Computed mean nearest-neighbour distance and transverse speed of sound of crystals of space group P4/mmm

The table below collects the mean nearest-neighbour distance and transverse speed of sound of 9 crystals of space group P4/mmm, all of which were calculated at the LDA level with Quantum ESPRESSO 7.5.

```
crystal  mean nearest-neighbour distance (Å)  transverse speed of sound (km/s)
Ti2CN                                 2.1070                             6.428
Nb2CN                                 2.1940                             4.887
MgCdO2                                2.2376                             3.449
Hf2CN                                 2.2597                             3.959
Zr2CN                                 2.2897                             5.128
Ca2SeS                                2.8407                             3.452
SrCaS2                                2.8734                             3.467
LaSn2Pb                               3.3485                             1.853
LaSnPb2                               3.3798                             1.683
```

Taken together, the entries show the transverse speed of sound falling as the mean nearest-neighbour distance grows in most cases, so that a larger mean nearest-neighbour distance mostly goes with a lower transverse speed of sound. One pair that goes against it is Zr2CN and MgCdO2. Although Zr2CN has the larger mean nearest-neighbour distance, 2.2897 Å compared with 2.2376 Å, its transverse speed of sound of 5.128 km/s is higher than the 3.449 km/s of MgCdO2. Averaged over the 4 crystals that contain carbon, the transverse speed of sound is 5.101 km/s, while the other crystals average 2.781 km/s.